## Values of elastic constant C44, entropy at 298 K, Poisson's ratio and elastic constant C33 obtained for crystals of space group I-4m2

For 15 crystals of space group I-4m2, the elastic constant C44, entropy at 298 K, Poisson's ratio and elastic constant C33 were calculated with PET-OMAD-S using UPET 0.3.1, and the results are given in the following table.

| crystal | C44 (GPa) | entropy at 298 K (J/(K·mol of atoms)) | Poisson's ratio | C33 (GPa) |
|---|---|---|---|---|
| ZnHg2Te3 | 21.8 | 50 | 0.35 | 56.56 |
| GaIn2Sb3 | 29.8 | 43 | 0.29 | 61.62 |
| AlIn2Sb2As | 31.5 | 39 | 0.29 | 70.50 |
| Zn2HgSe2S | 32.5 | 39 | 0.33 | 83.34 |
| In3As2P | 35.8 | 37 | 0.29 | 78.69 |
| Al2GaSb2As | 39.0 | 34 | 0.27 | 80.33 |
| Al2InAs2N | 41.1 | 28 | 0.32 | 95.02 |
| Zn2BeSe3 | 43.5 | 32 | 0.29 | 98.26 |
| AlIn2P3 | 44.3 | 29 | 0.29 | 99.84 |
| Ga2InP3 | 47.6 | 29 | 0.28 | 105.90 |
| Ga3As2N | 57.7 | 29 | 0.28 | 121.31 |
| Si5Ge | 60.6 | 22 | 0.26 | 130.91 |
| AlB2As3 | 75.7 | 21 | 0.25 | 195.36 |
| Al2GaAsN2 | 82.3 | 19 | 0.32 | 188.00 |
| B3AsN2 | 241.0 | 8 | 0.17 | 518.84 |

Of the crystals in the table, B3AsN2 had the highest elastic constant C44, at 241.0 GPa, and ZnHg2Te3 the lowest, at 21.8 GPa. The elastic constant C33 and the elastic constant C44 generally rose together: a higher elastic constant C33 mostly went with a higher elastic constant C44. This tendency did not hold for Zn2HgSe2S and In3As2P. Although Zn2HgSe2S had the higher elastic constant C33 (83.34 GPa against 78.69 GPa), its elastic constant C44 of 32.5 GPa was lower than the 35.8 GPa of In3As2P.